Using SIESTA at the revPBE level, we computed the volume per atom, lattice parameter c, band gap and density of 8 crystals with the wurtzite structure. The table collects these results.

| crystal | volume per atom (Å³) | c (Å) | band gap (eV) | density (g/cm³) |
|---|---|---|---|---|
| HfN | 15.090 | 5.707 | 0.0 | 10.59 |
| MoN | 12.050 | 6.260 | 0.0 | 7.58 |
| NbN | 13.404 | 6.045 | 0.0 | 6.62 |
| InN | 16.752 | 5.870 | 0.0 | 6.38 |
| VN | 10.925 | 5.505 | 0.0 | 4.94 |
| InP | 27.409 | 6.986 | 0.5 | 4.42 |
| AlSb | 30.914 | 7.283 | 1.0 | 3.99 |
| MgTe | 35.633 | 7.566 | 2.5 | 3.54 |

The lattice parameter c is largest for MgTe, at 7.566 Å, and smallest for VN, at 5.505 Å. In most cases, the crystal with the larger lattice parameter c also has the larger band gap.

As a rule, revPBE gives band gaps that are smaller than those found in measurements.